Here I report calculated degree of spin polarisation near the Fermi level and maximum atomic spin moment for 13 crystals of three elements. All values come from TPSS calculations carried out in VASP. The structures used here had been relaxed beforehand with PBE, a different method.

<table>
<tr><th>crystal</th><th>degree of spin polarisation (%)</th><th>max. spin moment of an atom (μB)</th></tr>
<tr><td>SmRuSi (P4/nmm)</td><td>82.8</td><td>5.38</td></tr>
<tr><td>MnNi2Sn (Heusler)</td><td>24.9</td><td>3.65</td></tr>
<tr><td>FeNiGe (P6_3/mmc)</td><td>58.9</td><td>2.43</td></tr>
<tr><td>Cr3Fe3Sn2 (P-6m2)</td><td>26.3</td><td>2.25</td></tr>
<tr><td>Cr3In2Fe3 (P-6m2)</td><td>25.7</td><td>2.09</td></tr>
<tr><td>CrCo2Si (Heusler)</td><td>100.0</td><td>2.06</td></tr>
<tr><td>CrCd2O4 (I4/mmm)</td><td>94.7</td><td>1.86</td></tr>
<tr><td>Co2RuSi (Heusler)</td><td>40.6</td><td>1.48</td></tr>
<tr><td>TaVSe5 (I4mm)</td><td>46.7</td><td>1.05</td></tr>
<tr><td>TiAlSb2 (P-4m2)</td><td>97.0</td><td>0.87</td></tr>
<tr><td>V2SiN (P4/mmm)</td><td>17.3</td><td>0.83</td></tr>
<tr><td>VNi2Sn (Heusler)</td><td>48.6</td><td>0.60</td></tr>
<tr><td>Sr3Ni2O5 (Immm)</td><td>49.5</td><td>0.38</td></tr>
</table>

I find the highest degree of spin polarisation near the Fermi level for CrCo2Si and the lowest for V2SiN, at 100.0 % and 17.3 % respectively. The degree of spin polarisation near the Fermi level does not follow the maximum atomic spin moment in any clear way here. I find a similar maximum atomic spin moment for Cr3In2Fe3 and CrCo2Si, 2.09 μB against 2.06 μB, while the degree of spin polarisation near the Fermi level separates them clearly, 25.7 % against 100.0 %. The mean degree of spin polarisation near the Fermi level is 33.3 % for the 3 crystals that contain tin and 61.3 % for those that do not.